**Overview of density and minimum optical phonon frequency in crystals of space group P4/mmm that contain oxygen**

The table below lists the density and minimum optical phonon frequency of 9 crystals of space group P4/mmm that contain oxygen, all calculated with PBEsol in the unnamed code.

| crystal | density (g/cm³) | min. optical phonon at Γ (cm⁻¹) |
|---|---|---|
| KScTi2O6 | 4.11 | -265.3 |
| MgSc2ZrO6 | 4.15 | -291.0 |
| CaSc2ZrO6 | 4.31 | -294.2 |
| SrSc2ZrO6 | 4.88 | -294.2 |
| BaSc2ZrO6 | 5.43 | -292.4 |
| BaZrAl2O6 | 6.05 | -254.3 |
| K3Ta2NbO9 | 6.26 | -167.3 |
| SrHfTi2O6 | 6.71 | -139.7 |
| BaNb2PbO6 | 7.79 | -35.7 |

The 5 crystals that contain scandium have a mean minimum optical phonon frequency of -287.4 cm⁻¹, compared with -149.2 cm⁻¹ for the rest. The density and the minimum optical phonon frequency go roughly together in this table, in that a higher density usually comes with a higher minimum optical phonon frequency. This does not hold for SrSc2ZrO6 and KScTi2O6. The density of SrSc2ZrO6 is higher (4.88 g/cm³ against 4.11 g/cm³), but its minimum optical phonon frequency of -294.2 cm⁻¹ is lower than the -265.3 cm⁻¹ of KScTi2O6.

Imaginary phonon frequencies are listed as negative numbers here. Where one appears, the structure is not stable in this form.